**Computed volume per atom and density across crystals that contain oxygen**

The table lists the volume per atom and density of 9 crystals that contain oxygen, calculated with PET-OMat-S in UPET 0.3.1. The mean atomic mass is derived from the formula of each crystal and is not a calculated quantity.

```
crystal,volume per atom (Å³),mean atomic mass (u),density (g/cm³)
Li4GeO4 (P-1),10.139,18,2.99
BaSr2Ti3O9 (P4/mmm),12.546,40,5.30
Zr2HfGeO8 (Pmm2),11.278,47,6.89
Mg2ZnO3 (I4/mmm),9.841,27,4.56
NaLiNi2O4 (C2/m),9.476,26,4.63
WPbO4 (P2_1/c),15.970,76,7.89
WGeO4 (Pnna),13.687,53,6.48
Ga3O4 (Fd-3m),11.428,39,5.67
HfO2 (fluorite),10.868,70,10.72
```

The volume per atom is mostly larger where the mean atomic mass is higher, though not in every case. The tendency does not hold for HfO2 and BaSr2Ti3O9. Although HfO2 has the higher mean atomic mass, 70 u compared with 40 u, its volume per atom of 10.868 Å³ is smaller than the 12.546 Å³ of BaSr2Ti3O9. The volume per atom ranges from 9.476 Å³ for NaLiNi2O4 to 15.970 Å³ for WPbO4.